**Calculated Poisson's ratio, elastic constant C33 and Young's modulus in crystals that contain mercury**

Calculations with PET-OMat-S in UPET gave Poisson's ratio, elastic constant C33 and Young's modulus for 14 crystals that contain mercury. The table collects the results.

```
crystal        structure  Poisson's ratio  C33 (GPa)  Young's modulus (GPa)
AlAgHg2S4          I-42m             0.35      67.40                   49.6
Hg6TeSeS4           P3m1             0.35      79.20                   38.8
GaHgRe2           P4/mmm             0.19     104.74                   79.5
HgTe            wurtzite             0.32      59.47                   34.8
Ba2Ca2HgPd3O8     P4/mmm             0.35     117.18                   75.7
Cd3Hg3Te5Se         P3m1             0.33      59.20                   34.7
GaAgHg2S4          I-42m             0.35      65.81                   48.1
ZnCd2Hg3Te6         P3m1             0.31      63.19                   38.2
HgSe              P3_221             0.22      32.31                   20.6
Mg2HgTe2Se         I-4m2             0.33      44.62                   37.4
Cd2HgTe2Se         I-4m2             0.33      45.68                   37.9
Zn2HgS3            I-4m2             0.31      85.28                   68.7
Ni4HgGe            P-6m2             0.44     284.22                   58.2
Cd5Hg3SeS7           R3m             0.35      83.37                   45.7
```

- Where the elastic constant C33 is higher, the Young's modulus is usually higher too.
- Compare Hg6TeSeS4 with GaAgHg2S4. The elastic constant C33 of Hg6TeSeS4 is higher: 79.20 GPa against 65.81 GPa. The Young's modulus of Hg6TeSeS4 is lower: 38.8 GPa against 48.1 GPa.
- HgTe and Cd2HgTe2Se form another exception. HgTe has the higher elastic constant C33 of the two, at 59.47 GPa against 45.68 GPa. Its Young's modulus, however, is lower than that of Cd2HgTe2Se, at 34.8 GPa against 37.9 GPa.
- The 6 crystals that contain selenium have a mean Young's modulus of 35.9 GPa. For the others the mean is 56.6 GPa.